## Maximum zone-centre phonon frequency without LO shift and mean nearest-neighbour distance across a set of crystals of space group P3m1 that contain copper

For 8 crystals of space group P3m1 that contain copper the table gives maximum zone-centre phonon frequency without LO shift and mean nearest-neighbour distance. The numbers were calculated with EAM, run in LAMMPS. No calculation is needed for the mean atomic mass, since the formula fixes it.

```
crystal    mean atomic mass (u)  max. phonon at Γ, no LO shift (cm⁻¹)  mean nearest-neighbour distance (Å)
AlCu7Ag8                     83                                266.96                                 2.71
Ti3Ta2Cu5                    82                                268.87                                 2.69
TiCu                         56                                282.03                                 2.68
Co2CuAg                      72                                285.18                                 2.53
NiCuPt                      106                                264.78                                 2.53
Co9Cu5                       61                                306.24                                 2.51
Co7Cu3                       60                                310.04                                 2.51
Co3Ni4Cu                     59                                310.03                                 2.50
```

Co7Cu3 has the highest maximum zone-centre phonon frequency without LO shift in the table, 310.04 cm⁻¹, while NiCuPt has the lowest, 264.78 cm⁻¹. On the whole, the crystals with a higher maximum zone-centre phonon frequency without LO shift are the ones with a smaller mean nearest-neighbour distance. Ti3Ta2Cu5 breaks this: its maximum zone-centre phonon frequency without LO shift is higher than that of NiCuPt, 268.87 cm⁻¹ against 264.78 cm⁻¹, yet its mean nearest-neighbour distance is larger, 2.69 Å against 2.53 Å.